Here we look at 10 films with (100) faces. Their surface energy, work function and mean nearest-neighbour distance were calculated with PBE, using VASP 6.6.1, and are given in the table.

\begin{tabular}{lrrrrr}
\hline
crystal & crystal structure & film & surface energy (J/m²) & work function (eV) & mean nearest-neighbour distance (Å) \\
\hline
Y3Al2(100) & P4\_2/mnm & 8.2 Å & 1.2 & 3.253 & 2.985 \\
NaMnP(100) & P4/nmm & 7.5 Å & 1.0 & 3.295 & 2.504 \\
Ga5Sb2As3(100) & C2 & 4.7 Å & 0.8 & 4.104 & 2.586 \\
LaPd2Sb2(100) & P4/nmm & 9.4 Å & 0.7 & 4.133 & 2.751 \\
TaAl3(100) & I4/mmm & 7.7 Å & 2.0 & 4.353 & 2.713 \\
Ni3Sn(100) & Pmmn & 8.5 Å & 1.4 & 4.717 & 2.557 \\
RuTeSe(100) & Pmn2\_1 & 5.9 Å & 1.1 & 4.764 & 2.462 \\
PdSe2(100) & Pa-3 & 9.3 Å & 0.2 & 4.854 & 2.475 \\
Sc3In2N5(100) & C2/m & 4.7 Å & 2.1 & 4.969 & 2.143 \\
IrO2(100) & rutile & 11.4 Å & 1.9 & 6.168 & 1.976 \\
\hline
\end{tabular}

Crystals with a larger mean nearest-neighbour distance mostly have a smaller work function. This does not hold for TaAl3(100) and NaMnP(100), though: the mean nearest-neighbour distance of TaAl3(100) is larger (2.713 Å compared with 2.504 Å), yet its work function is larger than that of NaMnP(100) (4.353 eV compared with 3.295 eV).

NaMnP(100) (2.504 Å) and PdSe2(100) (2.475 Å) hardly differ in mean nearest-neighbour distance. Their work functions, however, are 3.295 eV and 4.854 eV. Looking at the mean nearest-neighbour distance, the two ends are Y3Al2(100) (2.985 Å) and IrO2(100) (1.976 Å).